## Calculated elastic constant C11, transverse speed of sound, maximum atomic spin moment and longitudinal speed of sound for crystals of two elements

The table below lists the elastic constant C11, transverse speed of sound, maximum atomic spin moment and longitudinal speed of sound of 7 crystals of two elements, all calculated with PBE in the unnamed code.

```
crystal   structure  C11 (GPa)  transverse speed of sound (km/s)  max. spin moment of an atom (μB)  longitudinal speed of sound (km/s)
MnTe2          Pa-3         90                               1.9                               3.5                                 3.4
Co2Au        I4/mmm        245                               2.1                               1.8                                 4.3
MnZn3    Cu3Au type        120                               2.5                               2.9                                 4.4
Fe4C          Pm-3m        347                               2.5                               3.1                                 6.2
Mn2Pd         P-3m1        186                               2.6                               3.5                                 4.5
FeMo      CsCl type        262                               2.6                               2.0                                 5.7
MnO            R-3m        240                               2.9                               4.0                                 6.2
```

There is a general tendency in the table for a higher transverse speed of sound to go with a higher longitudinal speed of sound, although it does not hold for every pair. Compare Mn2Pd and Fe4C. Although Mn2Pd has the higher transverse speed of sound (2.6 km/s, with 2.5 km/s for Fe4C), its longitudinal speed of sound is lower, at 4.5 km/s against 6.2 km/s.